Crystals that contain selenium: band gap and formation energy

The table below lists band gap and formation energy for 11 crystals that contain selenium. All values were calculated with PBE in GPAW 26.7.0.

```
crystal       structure  band gap (eV)  formation energy (eV/atom)
Ga3In3Te5Se          Pm          0.000                     -0.2704
MgPbSeS          P4/mmm          0.000                     -0.7724
Mg4Zn4TeSe7          Pm          1.064                     -0.9105
LaGaSe3             R3c          1.800                     -1.1566
Sn4TeSe2S          Pmmm          0.000                     -0.3680
MgZnCd8Se10          Pm          0.656                     -0.6903
Cd6SeS5           P-3m1          0.000                     -0.5093
SnSe2             Fd-3m          0.376                     -0.3371
MgZnSe2              Cm          1.747                     -0.9714
Bi5Sb3Te3Se3         Cm          0.000                     -0.1651
MgGaSe2I           P2/m          0.362                     -0.5917
```

The highest formation energy belongs to Bi5Sb3Te3Se3, with -0.1651 eV/atom. The lowest belongs to LaGaSe3, with -1.1566 eV/atom. Crystals with a larger band gap mostly have a lower formation energy. It is a tendency, not a strict rule. Compare SnSe2 with MgPbSeS. SnSe2 has the larger band gap of the two, 0.376 eV against 0.000 eV. Its formation energy is still higher, -0.3371 eV/atom against -0.7724 eV/atom. 3 crystals in the table contain zinc. Their mean formation energy is -0.8574 eV/atom, against -0.5213 eV/atom for the others.